### Summary of surface energy, electron affinity, minimum direct gap and mean nearest-neighbour distance for films with (010) faces

For 9 films with (010) faces, the surface energy, electron affinity, minimum direct gap and mean nearest-neighbour distance were calculated with PBEsol, using VASP 6.6.1, and are summarised in the table.

| crystal | crystal structure | film | surface energy (J/m²) | electron affinity (eV) | minimum direct gap (eV) | mean nearest-neighbour distance (Å) |
|---|---|---|---|---|---|---|
| In3SbP2(010) | Imm2 | 12.9 Å | 0.672 | 4.13 | 0.5 | 2.5831 |
| KCSN(010) | Pbcm | 13.1 Å | 0.181 | 1.89 | 4.1 | 1.7131 |
| Sb4Te5Se(010) | C2/m | 8.5 Å | 0.394 | 4.17 | 0.7 | 2.7620 |
| Sc4AlInN6(010) | C2/m | 9.4 Å | 2.657 | 2.63 | 0.9 | 2.0673 |
| Cu2BrCl(010) | Pmc2_1 | 13.2 Å | −0.088 | 4.19 | 1.0 | 2.3058 |
| Sc2AlN3(010) | C2/c | 9.3 Å | 2.661 | 3.31 | 1.1 | 2.0320 |
| ZrTiS4(010) | P2_1/m | 7.3 Å | 0.739 | 5.07 | 1.0 | 2.3158 |
| TaVO5(010) | P2_1/m | 5.6 Å | 0.566 | 4.87 | 2.2 | 1.7756 |
| Al3InBi3As(010) | Cm | 8.9 Å | 0.399 | 3.96 | 0.9 | 2.6299 |

The largest minimum direct gap in the table is found for KCSN(010) (4.1 eV), the smallest for In3SbP2(010) (0.5 eV). On the whole, the mean nearest-neighbour distance is smaller where the minimum direct gap is larger, although the tendency is not strict.

One departure from this is found for ZrTiS4(010) compared with Sc4AlInN6(010). The minimum direct gap is larger for ZrTiS4(010) (1.0 eV against 0.9 eV), but the mean nearest-neighbour distance is larger (2.3158 Å against 2.0673 Å). Averaged over the 3 crystals that contain nitrogen, the minimum direct gap is 2.0 eV. For the remaining crystals the average is 1.1 eV.